Calculated values of the Fermi velocity and density of states near the Fermi level are reported for 9 crystals of two elements. PySCF was used throughout, with PBE as the method. The structures used here were obtained from a preceding relaxation with PBEsol. The mean atomic mass in the table is not a result of the calculations but follows directly from the chemical formula.

```
crystal,structure,mean Fermi velocity (×10⁵ m/s),mean atomic mass (u),DOS within 0.2 eV of the Fermi level (states/eV per atom)
YZn,CsCl type,2.9,77,1.13
SiSn,R-3m,4.4,73,0.22
WN,zinc blende,4.8,99,0.92
HfNb,R-3m,5.0,136,1.38
NbC,NiAs type,5.0,52,0.46
HfW,CsCl type,5.1,181,1.53
TaC,rock salt,9.8,96,0.31
SiC,WC type,10.9,20,0.28
SbTe,rock salt,13.6,125,0.64
```

When the Fermi velocity is compared with the density of states near the Fermi level, no clear pattern emerges.